Calculated defect formation energy and density of states near the Fermi level are given for 7 point defects in crystals that contain iridium, using PBEsol as implemented in the unnamed plane-wave code.

```json
[
  {"crystal": "Hf2Ti5IrSi8", "crystal structure": "Pm", "defect": "Ti vacancy (site 3 of 5), cell of 31 atoms", "defect formation energy (eV)": 2.9, "DOS within 0.4 eV of the Fermi level (states/eV per atom)": 0.466},
  {"crystal": "Ir4SiGe3", "crystal structure": "R3", "defect": "Si-on-Ge antisite, cell of 32 atoms", "defect formation energy (eV)": -0.9, "DOS within 0.4 eV of the Fermi level (states/eV per atom)": 0.202},
  {"crystal": "PtIrSiGe", "crystal structure": "Pmc2_1", "defect": "Ir-on-Si antisite, cell of 32 atoms", "defect formation energy (eV)": 3.9, "DOS within 0.4 eV of the Fermi level (states/eV per atom)": 0.366},
  {"crystal": "ThIr2Si2", "crystal structure": "P4/nmm", "defect": "Ir vacancy (4-fold site), cell of 29 atoms", "defect formation energy (eV)": 2.8, "DOS within 0.4 eV of the Fermi level (states/eV per atom)": 0.544},
  {"crystal": "IrBiO4", "crystal structure": "C2/c", "defect": "Ir-on-Bi antisite, cell of 36 atoms", "defect formation energy (eV)": 3.1, "DOS within 0.4 eV of the Fermi level (states/eV per atom)": 0.533},
  {"crystal": "Ir3Te4Se4", "crystal structure": "P-1", "defect": "Se interstitial, cell of 34 atoms", "defect formation energy (eV)": 2.6, "DOS within 0.4 eV of the Fermi level (states/eV per atom)": 0.445},
  {"crystal": "IrO2", "crystal structure": "I4_1/amd", "defect": "Ir interstitial, cell of 31 atoms", "defect formation energy (eV)": 5.7, "DOS within 0.4 eV of the Fermi level (states/eV per atom)": 0.440}
]
```

We find the lowest defect formation energy for the Si-on-Ge antisite in Ir4SiGe3, -0.9 eV, and the highest for the Ir interstitial in IrO2, 5.7 eV. The tabulated values show no consistent link between defect formation energy and density of states near the Fermi level. Here the defects carry no charge, and their energies assume atoms are exchanged with the pure elements.